Calculated densities of states near the Fermi level of crystals that contain molybdenum

Here we compare 7 crystals that contain molybdenum in terms of their densities of states near the Fermi level. The values were computed with LDA (VWN), using FLEUR. All structures were first relaxed with PBEsol and then used as they were. The mean atomic mass is not a result of the calculations. It follows directly from the chemical formula.

```
crystal             mean atomic mass (u)  DOS within 0.2 eV of the Fermi level (states/eV per atom)
MoSiGe (I4mm)                       65.6                                                      0.134
HfVMoC2 (R3m)                       69.9                                                      0.318
HfMoN2 (P-6m2)                      75.6                                                      0.424
RuMo (WC type)                      98.5                                                      0.895
Cd3Mo (Cu3Au type)                 108.3                                                      0.587
TaNbMo4 (F-43m)                    109.6                                                      1.176
WMo (CsCl type)                    139.9                                                      0.539
```

On the whole, the density of states near the Fermi level is higher in crystals whose mean atomic mass is higher, although not in every case. A counterexample is provided by WMo and RuMo. With a mean atomic mass of 139.9 u, WMo lies above RuMo at 98.5 u, but its density of states near the Fermi level, at 0.539 states/eV per atom, is lower than the 0.895 states/eV per atom found for RuMo.

With a mean atomic mass of 108.3 u for Cd3Mo and 109.6 u for TaNbMo4, the two crystals are close in this respect, but their density of states near the Fermi level values of 0.587 states/eV per atom and 1.176 states/eV per atom are clearly apart. The density of states near the Fermi level is highest for TaNbMo4 (1.176 states/eV per atom) and lowest for MoSiGe (0.134 states/eV per atom).